For 6 crystals that contain nickel I computed the minimum optical phonon frequency, maximum zone-centre phonon frequency without LO shift, formation energy and density of states near the Fermi level using PBEsol as implemented in Quantum ESPRESSO. The values are collected below.

```
crystal,structure,min. optical phonon at Γ (cm⁻¹),"max. phonon at Γ, no LO shift (cm⁻¹)",formation energy (eV/atom),DOS within 0.2 eV of the Fermi level (states/eV per atom)
NiPdSi2,P4mm,153.25,392.8,-0.5152,0.3
Al4Ni3Cu,Cmmm,132.49,371.2,-0.5598,0.3
VNiSi,half-Heusler,277.57,334.8,-0.3527,1.3
NiAs2,Pnnm,118.94,300.1,-0.2767,0.4
NiRh3,P-6m2,101.60,272.9,0.0787,1.8
Ni2AgSi,Heusler,177.42,250.5,-0.1215,0.5
```

There is a tendency for the maximum zone-centre phonon frequency without LO shift to be lower in crystals whose formation energy is higher, but it does not hold for every pair. NiPdSi2 does not fit this: its formation energy is higher than that of Al4Ni3Cu (−0.5152 eV/atom against −0.5598 eV/atom), yet its maximum zone-centre phonon frequency without LO shift is higher (392.8 cm⁻¹ against 371.2 cm⁻¹).